The table lists the formation energy and density of 21 crystals that contain arsenic, calculated with PBEsol in the unnamed code.

```
crystal                formation energy (eV/atom)  density (g/cm³)
Al4AsP3 (R3m)                               −0.54              2.7
Li9SbAs2 (Immm)                             −0.68              3.1
Li9Sb2As (Immm)                             −0.67              3.3
Al2AsP (P-6m2)                              −0.33              3.9
AlAs (Cmcm)                                 −0.24              4.7
AlAs (NiAs type)                            −0.27              4.7
ZnSiAs2 (I-42d)                             −0.17              4.7
Ga2In2AsP3 (R3m)                            −0.27              4.8
Al4SbAs3 (Pm-3m)                            −0.12              4.9
Zn2Si2SbAs3 (C2)                            −0.10              4.9
In4AsP3 (R3m)                               −0.20              5.0
ZnSiSbAs (I2_12_12_1)                       −0.03              5.0
In6SbAsP4 (C222)                            −0.16              5.1
Al4Sb3As (Pm-3m)                             0.01              5.2
In6Sb3As2P (Cm)                             −0.11              5.5
InAs (zinc blende)                          −0.20              5.6
In3Sb2As (I-4m2)                            −0.10              5.7
In4BiAs3 (P-43m)                            −0.10              6.1
In3AsN2 (I-4m2)                              0.10              6.5
In4Bi3As (P-43m)                             0.02              6.8
PtAs (NiAs type)                            −0.26             12.8
```

Crystals with a higher formation energy mostly have a higher density as well, though not without exception. ZnSiSbAs has a higher formation energy than PtAs (−0.03 eV/atom against −0.26 eV/atom), yet its density is lower: 5.0 g/cm³ against 12.8 g/cm³. Likewise, Zn2Si2SbAs3 has a higher formation energy than InAs, with −0.10 eV/atom against −0.20 eV/atom, and yet the density of Zn2Si2SbAs3, at 4.9 g/cm³, is lower than the value of 5.6 g/cm³ for InAs. The formation energy ranges from −0.68 eV/atom for Li9SbAs2 to 0.10 eV/atom for In3AsN2.